Results for crystals that contain yttrium: volume per atom and effective electron mass

Using the unnamed code, PBEsol calculations were carried out for 11 crystals that contain yttrium. The table holds their calculated volume per atom and effective electron mass.

```
crystal	volume per atom (Å³)	electron mass (mₑ)
LaY3Al4O12 (Im-3m)	10.13	0.5
LaYGa2O6 (I-42m)	11.24	0.8
Y3Al2GaIn2N8 (Cm)	11.91	0.5
Y2ScGa2InN6 (Cm)	12.07	0.2
YScSi2O7 (C2/c)	12.22	2.5
Y2ScAlO6 (P-6m2)	12.50	0.9
LaLuY2O6 (Pm)	13.75	1.1
LaLuY2O6 (I-42m)	14.42	1.0
YInCdO4 (R3m)	14.98	0.2
Y2Au2S3O (Pm)	20.85	0.5
Y2Se3 (Immm)	28.25	0.4
```

The volume per atom was largest for Y2Se3, with 28.25 Å³, and smallest for LaY3Al4O12, with 10.13 Å³. In this set, the effective electron mass did not follow the volume per atom in any clear way.

Some of the crystals here exist only on paper, and the calculations did not indicate which of them can be made.